# Crystals of space group P2/m compared by volume per atom and density

Here we compare volume per atom and density for 14 crystals of space group P2/m. The values come from calculations with PBE, run in VASP 6.6.1.

| crystal | volume per atom (Å³) | density (g/cm³) |
|---|---|---|
| PbAs2 | 28.15 | 7.0 |
| TiPdSe4 | 24.43 | 5.3 |
| ZrNb2N4 | 12.31 | 6.4 |
| Nb2PdSe4 | 20.68 | 7.0 |
| SrMgTa3Sb | 24.30 | 8.8 |
| BeCdS4 | 18.14 | 3.8 |
| In8H | 25.57 | 6.6 |
| La2O | 23.14 | 7.0 |
| HfSiO4 | 12.22 | 6.1 |
| Te | 35.34 | 6.0 |
| In3As | 31.70 | 5.5 |
| Be16H | 7.67 | 1.8 |
| Ga2SiS | 27.21 | 3.0 |
| In3SbAs2 | 25.61 | 6.7 |

- In this table, density and volume per atom show no clear relation.
- Density is the mean atomic mass divided by the volume per atom. With mass in u and volume in Å³, multiply by 1.6605 to get g/cm³.
- By density, HfSiO4 and Te are almost equal (6.1 g/cm³ and 6.0 g/cm³). By volume per atom, they are not: 12.22 Å³ against 35.34 Å³.
- The highest density belongs to SrMgTa3Sb (8.8 g/cm³). The lowest density belongs to Be16H (1.8 g/cm³).

Usually, PBE gives slightly larger volumes than measured. As a result, densities are slightly too low.